The table lists the maximum shift of a host atom and defect formation energy of 14 lithium interstitials. I calculated all values with PET-OMat-S+D3(BJ) in UPET 0.3.1.

| crystal | crystal structure | defect | max. shift of a host atom (Å) | defect formation energy (eV) |
|---|---|---|---|---|
| WMoS4 | P-6m2 | Li interstitial, cell of 25 atoms | 0.064 | -1.335 |
| C | diamond | Li interstitial, cell of 33 atoms | 0.085 | 4.022 |
| ZnS | I-4m2 | Li interstitial, −1.5% biaxial strain in the (001) plane, cell of 33 atoms | 0.094 | -0.376 |
| Al2TeSe | R3m | Li interstitial, cell of 29 atoms | 0.112 | -0.919 |
| GaIn3N4 | R3m | Li interstitial, cell of 33 atoms | 0.113 | -0.573 |
| AlAs | wurtzite | Li interstitial, cell of 49 atoms | 0.116 | -0.375 |
| MgHfTa2O8 | P2 | Li interstitial, cell of 25 atoms | 0.174 | -0.713 |
| ZrHfSeS3 | P3m1 | Li interstitial, cell of 25 atoms | 0.203 | -1.988 |
| In4Se3S | P3m1 | Li interstitial, cell of 33 atoms | 0.216 | -1.220 |
| Mg2Cd3Te3Se2 | Cm | Li interstitial, cell of 31 atoms | 0.240 | -0.470 |
| Bi2TeSe2 | R-3m | Li interstitial, cell of 36 atoms | 0.334 | -1.452 |
| CsCaH3 | cubic perovskite | Li interstitial, cell of 41 atoms | 0.375 | 0.301 |
| WSe2 | P6_3/mmc | Li interstitial, −4.5% biaxial strain in the (0001) plane, cell of 25 atoms | 0.937 | -0.518 |
| NaAgO | I4/mmm | Li interstitial, cell of 37 atoms | 3.099 | -1.452 |

At the top of the maximum shift of a host atom range is the Li interstitial in NaAgO with 3.099 Å, and at the bottom is the Li interstitial in WMoS4 with 0.064 Å. The maximum shift of a host atom does not follow the defect formation energy in any clear way here. The defects carry no charge, and each energy is for exchange of atoms with the pure elements.